## Ionisation energy, electron affinity and band gap of sheets that contain selenium

Below are ionisation energy, electron affinity and band gap for 9 sheets that contain selenium. The values come from PBEsol+D3 calculations run in SIESTA. Before these calculations, all structures had been relaxed with PBE+D3(BJ).

```json
[
  {"crystal": "Bi2Sb2Te3Se3", "form": "2 layers", "ionisation energy (eV)": 5.057, "electron affinity (eV)": 4.685, "band gap (eV)": 0.372},
  {"crystal": "In2SeS", "form": "2 layers", "ionisation energy (eV)": 5.751, "electron affinity (eV)": 4.504, "band gap (eV)": 1.247},
  {"crystal": "MgIn2Se4", "form": "single layer", "ionisation energy (eV)": 5.268, "electron affinity (eV)": 4.477, "band gap (eV)": 0.791},
  {"crystal": "BiSb3Te4Se2", "form": "2 layers", "ionisation energy (eV)": 4.882, "electron affinity (eV)": 4.458, "band gap (eV)": 0.424},
  {"crystal": "GaSe", "form": "4 layers", "ionisation energy (eV)": 5.135, "electron affinity (eV)": 3.983, "band gap (eV)": 1.151},
  {"crystal": "BiSbTeSe2", "form": "2 layers", "ionisation energy (eV)": 5.546, "electron affinity (eV)": 4.853, "band gap (eV)": 0.693},
  {"crystal": "BiSb5Te6Se3", "form": "2 layers", "ionisation energy (eV)": 4.817, "electron affinity (eV)": 4.398, "band gap (eV)": 0.419},
  {"crystal": "Sn3Se2S4", "form": "2 layers", "ionisation energy (eV)": 6.386, "electron affinity (eV)": 5.266, "band gap (eV)": 1.121},
  {"crystal": "As2Se3", "form": "2 layers", "ionisation energy (eV)": 5.096, "electron affinity (eV)": 4.359, "band gap (eV)": 0.737}
]
```

6.386 eV for Sn3Se2S4 is the highest ionisation energy listed. The lowest is 4.817 eV, for BiSb5Te6Se3. Crystals with a higher ionisation energy mostly have a larger band gap as well.

The tendency does not always hold. For BiSbTeSe2, the ionisation energy is higher than for GaSe (5.546 eV against 5.135 eV), and still its band gap is smaller (0.693 eV against 1.151 eV). GaSe and As2Se3 have nearly the same ionisation energy, 5.135 eV and 5.096 eV. Their band gap differs clearly: 1.151 eV against 0.737 eV. Averaged over the 4 crystals that contain tellurium, the ionisation energy comes to 5.075 eV. Over the others it comes to 5.527 eV.